# A table of distance to the site's neighbours, change in volume per atom, maximum atomic spin moment and gap between filled and empty levels for chromium-doped crystals that contain nitrogen

All of the numbers in the following table come from calculations with PBEsol, run in VASP. They give the distance to the site's neighbours, change in volume per atom, maximum atomic spin moment and gap between filled and empty levels of 6 chromium-doped crystals that contain nitrogen.

| crystal | crystal structure | defect | mean distance to neighbours (Å) | change in volume (%) | max. spin moment of an atom (μB) | gap between filled and empty levels (eV) |
|---|---|---|---|---|---|---|
| Si3N4 | P6_3/m | Cr-doped, cell of 28 atoms | 1.827 | 1.48 | 1.78 | 0.6 |
| MnN2O6 | Pa-3 | Cr-doped, cell of 36 atoms | 1.973 | -3.26 | 4.45 | 0.0 |
| Ge2SiN4 | R3m | Cr-doped, cell of 28 atoms | 1.858 | 0.11 | 1.81 | 0.3 |
| Si2GeN4 | Cc | Cr-doped, cell of 28 atoms | 1.832 | 0.16 | 1.75 | 0.7 |
| Ge3Sn3N8 | R-3m | Cr-doped, cell of 28 atoms | 1.894 | 0.04 | 1.75 | 0.0 |
| Si3Ge2SnN8 | Pm | Cr-doped, cell of 28 atoms | 1.835 | 0.34 | 1.77 | 0.7 |

The change in volume per atom and the gap between filled and empty levels generally go up together here: where the change in volume per atom is larger, the gap between filled and empty levels is usually larger too. The comparison of Cr-doped Si3N4 with Cr-doped Si2GeN4 goes against the trend. Although Cr-doped Si3N4 has the larger change in volume per atom of the two, 1.48 % rather than 0.16 %, its gap between filled and empty levels is smaller: 0.6 eV against 0.7 eV.